**Band gaps across crystals that contain lutetium**

Here we give the band gaps for 13 crystals that contain lutetium. These are calculated values, obtained with SCAN in VASP 6.6.1. The crystal structures used here had been relaxed beforehand with PBE. Unlike the other columns, the mean atomic mass comes from the formula alone, not from the calculations.

```
crystal,band gap (eV),mean atomic mass (u)
Lu2InN3 (Immm),1.841,84.46
LuTe (NiAs type),0.000,151.28
LuBO3 (R-3c),5.841,46.76
Lu2CdHg (Heusler),0.000,165.74
LuYIr6B2C2 (P-6m2),0.000,121.90
LuYO3 (R32),4.750,62.37
LuAl2BiO6 (P4/mmm),3.023,53.39
LuYIr6C4 (P6/mmm),0.000,122.10
LuScAl2O6 (P-3m1),4.600,36.99
LuTaO4 (P2_1),3.672,69.99
Lu3TaO7 (Cmmm),3.619,74.35
LuTaSi2O8 (I-4),3.771,45.01
RbLuSe2 (R-3m),2.411,104.59
```

The 7 crystals that contain oxygen have a mean band gap of 4.182 eV, compared with 0.709 eV for the rest. Sorting the table by mean atomic mass shows the band gap mostly decreasing as the mean atomic mass increases. LuBO3 goes against the trend when set beside LuScAl2O6. Its mean atomic mass is higher, 46.76 u against 36.99 u, while its band gap is larger, 5.841 eV against 4.600 eV. Likewise, LuYO3 has a higher mean atomic mass than LuTaSi2O8 (62.37 u and 45.01 u), and yet the band gap is larger for LuYO3, with 4.750 eV as opposed to 3.771 eV for LuTaSi2O8. Some of the crystals considered here exist only on paper, and calculations like these do not show which of them can be made.